Maximum atomic spin moment, density and volume per atom of crystals of three elements

This table reports calculated maximum atomic spin moment, density and volume per atom for 9 crystals of three elements. The calculations were made with PBE in the unnamed code.

| crystal | structure | max. spin moment of an atom (μB) | density (g/cm³) | volume per atom (Å³) |
|---|---|---|---|---|
| CrCoAs | P-62m | 2.5 | 7.935 | 12.964 |
| MnNi2Sb | Heusler | 3.6 | 8.755 | 13.944 |
| FeAgO2 | Cmcm | 3.6 | 6.414 | 12.668 |
| Ti4FeCo3 | Im-3m | 0.9 | 6.663 | 13.212 |
| MnFeW2 | P4/mmm | 1.8 | 14.623 | 13.583 |
| V3WO8 | P1 | 1.3 | 6.526 | 9.852 |
| MnAg2Sn | Heusler | 4.0 | 8.599 | 18.799 |
| Li2CrO3 | Cc | 1.7 | 3.764 | 8.373 |
| EuGd2O3 | Imm2 | 6.6 | 7.168 | 19.863 |

Of the crystals in the table, MnFeW2 has the highest density (14.623 g/cm³) and Li2CrO3 the lowest (3.764 g/cm³). As a tendency, the volume per atom and the density rise together: the crystals whose volume per atom is larger are mostly those whose density is higher. EuGd2O3 does not fit this tendency: its volume per atom is larger than that of MnFeW2 (19.863 Å³ against 13.583 Å³), yet its density is lower (7.168 g/cm³ against 14.623 g/cm³). To obtain the density, I divide the mean atomic mass by the volume per atom. For masses in u and volumes in Å³, a factor of 1.6605 converts the result to g/cm³.